What follows are the calculated longitudinal speed of sound, basal-plane lattice thermal conductivity at 300 K and maximum zone-centre phonon frequency without LO shift of 9 crystals that contain gallium. The method was PBEsol, and the program was VASP 6.6.1.

| crystal | longitudinal speed of sound (km/s) | basal-plane lattice thermal conductivity at 300 K (W/(m K)) | max. phonon at Γ, no LO shift (cm⁻¹) |
|---|---|---|---|
| Ga2InBi2As (I-4m2) | 3.219 | 2.80 | 213 |
| AlGaInSb3 (P3m1) | 3.958 | 13.89 | 314 |
| Ga2InSb2As (I-4m2) | 3.982 | 9.98 | 229 |
| GaAl3As4 (I-42m) | 5.534 | 39.34 | 371 |
| GaIn3Cd2O8 (R-3m) | 5.535 | 12.63 | 603 |
| AlGa2InP4 (I-42m) | 5.965 | 36.66 | 445 |
| GaInN2 (I-42d) | 6.249 | 58.78 | 631 |
| ScGaIn2O6 (P-6m2) | 6.620 | 13.91 | 645 |
| ScAl2GaN4 (R-3m) | 9.622 | 13.44 | 757 |

At the top of the longitudinal speed of sound scale sits ScAl2GaN4, with 9.622 km/s. At the bottom sits Ga2InBi2As, with 3.219 km/s. Crystals with a higher longitudinal speed of sound tend to have a higher maximum zone-centre phonon frequency without LO shift as well. Compare Ga2InSb2As with AlGaInSb3. The longitudinal speed of sound is 3.982 km/s for Ga2InSb2As and 3.958 km/s for AlGaInSb3. The maximum zone-centre phonon frequency without LO shift is 229 cm⁻¹ for Ga2InSb2As and 314 cm⁻¹ for AlGaInSb3. So Ga2InSb2As has the higher longitudinal speed of sound but the lower maximum zone-centre phonon frequency without LO shift.